## Crystals that contain selenium and their band gaps

The band gaps shown here for 9 crystals that contain selenium were obtained by calculation, with HSEsol as the method and VASP as the program. For the structures themselves we relied on a previous relaxation with PBE+D3(BJ). The mean atomic mass comes straight from the formula and is not an outcome of the calculations.

| crystal | structure | band gap (eV) | mean atomic mass (u) |
|---|---|---|---|
| GeAsSe | Pnna | 1.93 | 75.5 |
| Zr4SeS7 | Pm | 1.35 | 55.7 |
| WMoSe4 | Pmmn | 1.26 | 99.3 |
| GaIn3Se3S | Cm | 1.15 | 85.4 |
| Ga2TeSe | P3m1 | 0.87 | 86.5 |
| TeSe5 | P1 | 0.79 | 87.1 |
| GeSn2Se6 | P-31m | 0.72 | 87.1 |
| Zr3HfSe8 | P-3m1 | 0.62 | 90.3 |
| TiNb2Se2S4 | P-3m1 | 0.00 | 57.8 |

The largest band gap in the table belongs to GeAsSe, at 1.93 eV, and the smallest to TiNb2Se2S4, at 0.00 eV. The mean atomic mass and the band gap do not appear to be connected in any evident way here.